## Table of density of states near the Fermi level and Fermi velocity for crystals with the half-Heusler structure that contain tin

For this exercise we computed the density of states near the Fermi level and Fermi velocity of 7 crystals with the half-Heusler structure that contain tin with LDA (VWN), using FLEUR MaX-R8.1, and collected the results in the following table. Before these calculations, all structures were relaxed with a different method, r2SCAN. Keep in mind that the mean atomic mass needs no calculation at all: the formula alone determines it.

```
crystal  DOS within 0.2 eV of the Fermi level (states/eV per atom)  mean atomic mass (u)  mean Fermi velocity (×10⁵ m/s)
MgAgSn                                                         0.4                 83.63                            9.77
MgZnSn                                                         0.2                 69.46                            9.16
LiInSn                                                         0.4                 80.16                           11.24
InCuSn                                                         0.4                 99.03                           11.69
MgCuSn                                                         0.3                 68.85                            9.87
MgAuSn                                                         0.3                113.33                            9.84
InAuSn                                                         0.4                143.50                           10.54
```

Of all the crystals here, InCuSn has the highest Fermi velocity (11.69 ×10⁵ m/s), while MgZnSn has the lowest (9.16 ×10⁵ m/s). There is a general tendency in the table for the density of states near the Fermi level to increase as the Fermi velocity increases. You can see an exception in MgCuSn and MgAgSn: MgCuSn has the higher Fermi velocity of the two, 9.87 ×10⁵ m/s compared with 9.77 ×10⁵ m/s, and still its density of states near the Fermi level (0.3 states/eV per atom) is lower than that of MgAgSn (0.4 states/eV per atom). If we split the table into the 3 crystals that contain indium and the remaining ones, the mean Fermi velocity is 11.16 ×10⁵ m/s for the first group and 9.66 ×10⁵ m/s for the second. The series MgCuSn 9.87 ×10⁵ m/s, MgAgSn 9.77 ×10⁵ m/s, MgAuSn 9.84 ×10⁵ m/s shows that moving one element down its group does not shift the Fermi velocity consistently in one direction.